The table below collects the density of states near the Fermi level and net spin moment per atom of 10 films that contain manganese, all of which were calculated with HSE06 in the unnamed code. Before these calculations were carried out, the crystal structures had been relaxed with a different method, PBEsol.

| crystal | crystal structure | film | DOS within 0.2 eV of the Fermi level (states/eV per atom) | net moment per atom (μB) |
|---|---|---|---|---|
| Mn5Al3Co10Sn2(110) | – | 10 Å, Sn at the surface | 0.27 | 1.510 |
| Mn2Al3B10(10-11) | – | 10 Å, Mn at the surface | 0.12 | 0.469 |
| Mn2ZnO6(10-10) | P-31m | 12.4 Å | 0.11 | 0.444 |
| Ti8Mn4C3O3(110) | – | 7 Å, Mn at the surface | 0.20 | 0.801 |
| Ba2TiMnSe6(10-10) | P-3m1 | 18.0 Å | 0.11 | 0.301 |
| Mn4Fe4N(111) | – | 8 Å, Fe at the surface | 0.29 | 2.700 |
| MnNi3(311) | Cu3Au type | 5.3 Å | 0.28 | 1.629 |
| MnAlCo2(110) | Heusler | 9.9 Å | 0.22 | 1.534 |
| MnInCu4(10-10) | P6_3mc | 12.7 Å | 0.28 | 0.730 |
| NbMnIr2(101) | – | 9 Å, Mn at the surface | 0.64 | 0.945 |

There is a general tendency for the net spin moment per atom to increase along with the density of states near the Fermi level: a higher density of states near the Fermi level usually goes together with a larger net spin moment per atom. An exception can be seen in MnInCu4(10-10) compared with MnAlCo2(110), since MnInCu4(10-10) has a higher density of states near the Fermi level (0.28 states/eV per atom as opposed to 0.22 states/eV per atom) but a smaller net spin moment per atom (0.730 μB as opposed to 1.534 μB).